The table lists substitution energy and maximum gap near the Fermi level for 14 point defects in crystals that contain sulfur, all calculated with PBEsol in VASP.

\begin{tabular}{lrrrr}
\hline
crystal & crystal structure & defect & substitution energy (eV) & max. gap near the Fermi level (eV) \\
\hline
Sr2MgB2S6 & C2/m & P-doped, cell of 33 atoms & 2.3 & 0.553 \\
Zr3HfS8 & Pm & Ta-doped, cell of 24 atoms & 2.2 & 0.744 \\
PbSO3 & P2\_1/m & Tl-doped, cell of 30 atoms & 1.8 & 3.123 \\
AlGaIn2S6 & R3 & Pb-doped, cell of 30 atoms & 1.3 & 0.241 \\
Zn2Cd2SeS3 & P3m1 & Hg-doped, cell of 32 atoms & 1.1 & 0.628 \\
CoSbS & P2\_13 & Cl-doped, cell of 48 atoms & 1.0 & 0.475 \\
MoTeS & – & Sb-doped, sheet, cell of 36 atoms & 1.0 & 1.052 \\
Ir2SbAsS2 & P2\_1 & Te-doped, cell of 24 atoms & 1.0 & 1.024 \\
TaCu3S4 & P-43m & Co-doped, cell of 32 atoms & 0.7 & 0.999 \\
GaInS2 & Pmn2\_1 & Cl-doped, cell of 32 atoms & 0.4 & 0.735 \\
MgCdSeS & P3m1 & Li-doped, cell of 36 atoms & 0.4 & 1.819 \\
Cd5TeSeS3 & R3m & I-doped, cell of 40 atoms & 0.2 & 0.317 \\
MgSc2S4 & spinel & Y-doped, cell of 28 atoms & -0.3 & 1.476 \\
Zn3CdSO3 & Pm & Ga-doped, +1.5\% biaxial strain in the (001) plane, cell of 32 atoms & -0.9 & 0.202 \\
\hline
\end{tabular}

- At the top of the range, P-doped Sr2MgB2S6 reaches a substitution energy of 2.3 eV. At the bottom stands Ga-doped Zn3CdSO3 with -0.9 eV.
- No clear link between the substitution energy and the maximum gap near the Fermi level can be seen here.
- The 4 crystals that contain cadmium have a mean substitution energy of 0.2 eV, the others one of 1.1 eV.

Here every defect is neutral, and atoms are taken from or added to the pure elements.